The 11 crystals that contain tungsten in the table come with their Young's modulus, minimum optical phonon frequency, transverse speed of sound and mean nearest-neighbour distance. These are PET-OMat-S results from UPET.

| crystal | structure | Young's modulus (GPa) | min. optical phonon at Γ (cm⁻¹) | transverse speed of sound (km/s) | mean nearest-neighbour distance (Å) |
|---|---|---|---|---|---|
| Ti2NiW | P4/mmm | 141 | 141.46 | 2.35 | 2.6767 |
| NiWP2 | P-3m1 | 246 | 136.64 | 3.23 | 2.3464 |
| TiCo4Ir2W | Amm2 | 338 | 102.97 | 3.09 | 2.5611 |
| TaCo6W | P-6m2 | 318 | 98.86 | 3.13 | 2.5000 |
| WMoC | I4_1md | 396 | 94.58 | 3.52 | 2.0645 |
| AgW4 | I4/mmm | 201 | 92.93 | 2.10 | 2.7271 |
| W3Mo5N8 | C2/m | 545 | 88.41 | 4.33 | 2.1708 |
| AgIrWMo | Pmm2 | 264 | 85.83 | 2.55 | 2.7786 |
| Na2WSnO6 | R-3 | 165 | 72.83 | 3.24 | 2.0434 |
| Ta2W3CN4 | P3m1 | 473 | 65.08 | 3.49 | 2.1978 |
| Ca2CoWO6 | Fm-3m | 169 | −210.52 | 3.39 | 2.1134 |

Crystals with a higher transverse speed of sound mostly have a smaller mean nearest-neighbour distance. W3Mo5N8 and Na2WSnO6 go against this tendency. W3Mo5N8 has the higher transverse speed of sound (4.33 km/s against 3.24 km/s), but its mean nearest-neighbour distance is larger (2.1708 Å against 2.0434 Å). The highest transverse speed of sound in the table belongs to W3Mo5N8, at 4.33 km/s. The lowest belongs to AgW4, at 2.10 km/s. The table follows the usual convention of writing imaginary phonon frequencies as negative values. A structure with such a frequency is not stable in this form.